**Minimum direct gaps of crystals that contain calcium**

Calculations with r2SCAN in VASP give the minimum direct gaps of the 11 crystals that contain calcium shown in the table. The crystal structures were relaxed beforehand with PBE. Mean atomic masses derive from the formulas, not from the calculations.

\begin{tabular}{lrrr}
\hline
crystal & structure & mean atomic mass (u) & minimum direct gap (eV) \\
\hline
CaMg2Bi2 & P-3m1 & 101.3 & 1.02 \\
CaHfTeO2 & I4mm & 75.6 & 2.04 \\
CaPb2Cl6 & I4/mmm & 74.1 & 3.01 \\
CaCdI2F2 & R-3m & 74.0 & 3.29 \\
BaCaYBiO6 & F-43m & 57.1 & 2.66 \\
CaZr2PbO6 & P4/mmm & 52.6 & 3.28 \\
CaLi3MnAs3 & R-3 & 42.6 & 0.45 \\
CaSc2HfO6 & R32 & 40.4 & 3.47 \\
CaZrO3 & R-3 & 35.9 & 5.36 \\
CaZrO3 & I4/mcm & 35.9 & 4.26 \\
Ca2ZrTiO6 & P4mm & 31.5 & 3.50 \\
\hline
\end{tabular}

The minimum direct gap ranges from 0.45 eV for CaLi3MnAs3 to 5.36 eV for CaZrO3 (R-3). In most cases the mean atomic mass is lower where the minimum direct gap is larger. Although the minimum direct gap of CaPb2Cl6 is larger than that of CaLi3MnAs3 (3.01 eV against 0.45 eV), its mean atomic mass is higher (74.1 u against 42.6 u). The minimum direct gap averages 4.10 eV among the 4 crystals that contain zirconium and 2.28 eV among the rest.